## The densities of states near the Fermi level of crystals of four elements

The table lists the densities of states near the Fermi level of 18 crystals of four elements, calculated with revPBE in GPAW. The geometries come from an earlier relaxation with r2SCAN. The column of mean atomic mass is derived from the formula rather than calculated.

| crystal | DOS within 0.2 eV of the Fermi level (states/eV per atom) | mean atomic mass (u) |
|---|---|---|
| Y2AsTe2S (P-3m1) | 0.84 | 90.0 |
| ZrTi2VSi4 (Pmmm) | 0.60 | 43.8 |
| ZrTi3Si2Ge2 (Pm) | 0.32 | 54.5 |
| ZrSi3Ge2C2 (P3m1) | 0.29 | 43.1 |
| In3Ag3PbSb (Pm) | 0.39 | 124.6 |
| PdPtSiGe (Pmc2_1) | 0.25 | 100.6 |
| Y2SbTe2S (P-3m1) | 0.54 | 97.8 |
| TaNbWC3 (I4mm) | 0.38 | 82.3 |
| Ba2TaBiO6 (P4/mmm) | 0.10 | 76.1 |
| Si3Ge2PbC2 (Cmm2) | 0.27 | 57.6 |
| TaPtIrW (Pmm2) | 0.68 | 188.0 |
| ZrPt3Si2Ge2 (Pm) | 0.49 | 109.7 |
| Si3Ge2PbC2 (P3m1) | 0.16 | 57.6 |
| HfTaWC3 (I4mm) | 0.33 | 96.6 |
| HfTi3Si2Ge2 (Pm) | 0.31 | 65.4 |
| PdPt3Si2Ge2 (Pm) | 0.26 | 111.6 |
| Be3InAs2P (P-6m2) | 0.30 | 46.1 |
| Ti3VSi2Ge2 (Pm) | 0.53 | 49.5 |

In this table, the density of states near the Fermi level and the mean atomic mass show no clear connection.